### Summary of maximum shift of a host atom and outward shift of the neighbours for point defects in crystals that contain phosphorus

The table below lists the maximum shift of a host atom and outward shift of the neighbours of 12 point defects in crystals that contain phosphorus. All values were calculated with PET-OMat-S+D3(BJ) in UPET 0.3.1.

\begin{tabular}{lrrrr}
\hline
crystal & crystal structure & defect & max. shift of a host atom (Å) & mean outward shift of neighbours (Å) \\
\hline
In2AsP & R3m & As-on-P antisite, cell of 28 atoms & 0.07 & 0.07 \\
AlInAsP & P3m1 & Al-on-In antisite (site 3 of 3), cell of 36 atoms & 0.17 & -0.15 \\
BP & wurtzite & B vacancy, cell of 47 atoms & 0.03 & -0.02 \\
AlBPN & P-6m2 & P vacancy, cell of 47 atoms & 0.34 & -0.34 \\
Al2Ga4P3N3 & P3m1 & P-on-N antisite (site 1 of 3), cell of 36 atoms & 0.35 & 0.30 \\
TaNbP2 & Imm2 & P vacancy (next to 4 Nb and 2 Ta), cell of 35 atoms & 0.05 & -0.01 \\
ZnGeP2 & I-42d & P vacancy, cell of 31 atoms & 0.35 & -0.03 \\
AlGa2P3 & P3m1 & P-on-Ga antisite (site 1 of 2), cell of 24 atoms & 0.16 & -0.03 \\
AlIn3Sb2P2 & R3m & In-on-P antisite (next to 3 Al and 1 In), cell of 32 atoms & 0.26 & 0.09 \\
Li5TiP3 & C2/c & Li-on-Ti antisite, cell of 36 atoms & 0.17 & 0.15 \\
CuP2 & P2\_1/c & P-on-Cu antisite, cell of 24 atoms & 0.26 & 0.07 \\
Ga4In2As3P3 & Cm & As-on-In antisite (next to 4 As), cell of 24 atoms & 0.07 & -0.02 \\
\hline
\end{tabular}

There is no clear connection between the outward shift of the neighbours and the maximum shift of a host atom of these crystals.